The distance to the site's neighbours, substitution energy and change in volume per atom tabulated here were calculated for 11 cadmium-doped crystals that contain gallium. The calculations used MACE-MPA-0 and were run in MACE 0.3.16.

| crystal | crystal structure | defect | mean distance to neighbours (Å) | substitution energy (eV) | change in volume (%) |
|---|---|---|---|---|---|
| Ga2CuAgSe4 | I-4 | Cd-doped, cell of 32 atoms | 2.68 | -0.4 | 0.7 |
| Ga2SbAs | P3m1 | Cd-doped, cell of 36 atoms | 2.72 | 0.2 | 0.9 |
| AlGaGeO5 | Pc | Cd-doped, cell of 32 atoms | 2.27 | 3.2 | 4.7 |
| Al2Ga3InN6 | P3m1 | Cd-doped, cell of 36 atoms | 2.23 | 4.2 | 1.9 |
| GaInP2 | R3m | Cd-doped, cell of 32 atoms | 2.55 | 0.2 | -0.2 |
| AlGa2N3 | Immm | Cd-doped, cell of 30 atoms | 2.30 | 2.0 | 3.2 |
| GaIn3SbP3 | R3m | Cd-doped, cell of 32 atoms | 2.66 | 0.3 | 1.1 |
| GaInCu2O4 | P-3m1 | Cd-doped, cell of 32 atoms | 2.27 | 1.6 | 0.6 |
| InGaZnO4 | R3m | Cd-doped, cell of 28 atoms | 2.19 | 3.1 | 3.3 |
| AlGa | Aem2 | Cd-doped, cell of 32 atoms | 2.83 | 0.4 | 0.9 |
| Ga2InAu2 | P6_3/mmc | Cd-doped, cell of 30 atoms | 2.93 | 0.1 | -0.1 |

The largest change in volume per atom in the table belongs to Cd-doped AlGaGeO5 (4.7 %). The smallest change in volume per atom belongs to Cd-doped GaInP2 (-0.2 %). There is a general tendency for the change in volume per atom to be larger where the substitution energy is higher, although the pattern is not strict. An exception is Cd-doped GaInP2 compared with Cd-doped Ga2CuAgSe4: although the substitution energy of Cd-doped GaInP2 is higher (0.2 eV against -0.4 eV), its change in volume per atom is smaller (-0.2 % against 0.7 %). The 3 crystals that contain oxygen have a mean change in volume per atom of 2.9 %, against 1.1 % for the rest.